We calculated the minimum direct gaps of 9 crystals that contain oxygen. The method was vdW-DF, and the runs were done in SIESTA. Before these calculations, the crystal structures had been relaxed. The method for that was PBEsol. The mean atomic mass is not a calculated result. It follows directly from the formula.

```
crystal      structure  minimum direct gap (eV)  mean atomic mass (u)
NaLiTa2O6           R3                    3.364                  48.8
Ca3ZrHf2O9      P4/mmm                    3.870                  47.5
MgZnCd2O4           Pm                    0.785                  47.3
LiTaO3          P2_1/c                    4.036                  47.2
KLaZr2O6        P4/mmm                    3.310                  45.6
Mg3ZrHf2O9      P4/mmm                    1.306                  44.3
BaGaBCl2O3      P6_3/m                    4.504                  42.1
Al2Ga5BiO12         R3                    2.702                  40.2
LiCr4AsO8        I-4m2                    1.146                  29.8
```

In the table, BaGaBCl2O3 has the largest minimum direct gap. That value is 4.504 eV. At the other end sits MgZnCd2O4, with 0.785 eV. Put the minimum direct gap next to the mean atomic mass. No clear pattern shows up in this set.